## Calculated electron affinity, surface energy and ionisation energy: films with (010) faces

Calculated electron affinity, surface energy and ionisation energy of 6 films with (010) faces are given below. Method: PBEsol. Program: VASP 6.6.1.

```
crystal      crystal structure    film  electron affinity (eV)  surface energy (J/m²)  ionisation energy (eV)
SiGeO4(010)                 Pc   5.1 Å                   4.053                   0.70                     8.3
V2CdO6(010)               C2/m   5.4 Å                   4.949                   0.41                     7.6
Si2N2O(010)             Cmc2_1   5.5 Å                   3.786                   2.17                     6.4
GeSe2(010)                Fdd2   9.8 Å                   4.666                   0.25                     5.7
Ge2PNO(010)                 Cc  12.4 Å                   4.394                   0.94                     5.7
VNiTe4(010)             P2_1/m   3.6 Å                   4.856                   0.43                     5.0
```

Crystals with a larger electron affinity mostly have a lower surface energy. The tendency does not hold for V2CdO6(010) and GeSe2(010). Although the electron affinity of V2CdO6(010) (4.949 eV) is larger than that of GeSe2(010) (4.666 eV), its surface energy (0.41 J/m²) is higher than that of GeSe2(010) (0.25 J/m²).